Calculated surface energy, density of states near the Fermi level, mean nearest-neighbour distance and work function of films with (001) faces

Below are the surface energy, density of states near the Fermi level, mean nearest-neighbour distance and work function of 6 films with (001) faces, each obtained from a PBEsol calculation in the unnamed plane-wave code.

```
crystal,crystal structure,film,surface energy (J/m²),DOS within 0.2 eV of the Fermi level (states/eV per atom),mean nearest-neighbour distance (Å),work function (eV)
AuO(001),C2/c,7.7 Å,1.1,0.890,1.972,5.91
Fe2Ni(001),I4/mmm,11.1 Å,3.0,0.899,2.438,4.86
NiPdSiGe(001),P2_1/m,18.0 Å,1.5,0.362,2.344,4.58
TiAl4Mo(001),C2/m,12.1 Å,1.9,0.466,2.642,4.27
TiSi2(001),Fddd,4.3 Å,2.1,0.774,2.470,4.04
LuS(001),rock salt,10.6 Å,0.7,0.459,2.606,2.53
```

The largest work function belongs to AuO(001), at 5.91 eV. The smallest work function belongs to LuS(001), at 2.53 eV. A larger work function mostly goes with a smaller mean nearest-neighbour distance in this table. Fe2Ni(001) runs against this: its work function is larger than that of NiPdSiGe(001) (4.86 eV against 4.58 eV), yet its mean nearest-neighbour distance is larger (2.438 Å against 2.344 Å).